### Crystals of space group P4/mmm: maximum atomic spin moment and degree of spin polarisation near the Fermi level

Listed here are 8 crystals of space group P4/mmm together with their maximum atomic spin moment and degree of spin polarisation near the Fermi level, each obtained from a vdW-DF-cx calculation in VASP 6.6.1. Structural relaxation was done separately, with PBE, prior to the calculations reported here.

```
crystal,max. spin moment of an atom (μB),degree of spin polarisation (%)
Fe5Co2Ni2Pd,2.860,74.97
Fe2CoPd,2.846,61.16
Fe2NiCu,2.623,55.32
Fe7CoN2,2.924,45.93
Fe7NiN2,2.912,45.88
MnFe7N2,3.585,36.23
K2ReCl2F4,2.866,5.88
Al2CoCu,0.411,0.31
```

At 74.97 %, the degree of spin polarisation near the Fermi level of Fe5Co2Ni2Pd is the highest listed, whereas that of Al2CoCu, at 0.31 %, is the lowest. Within this table there is no discernible connection between the maximum atomic spin moment and the degree of spin polarisation near the Fermi level.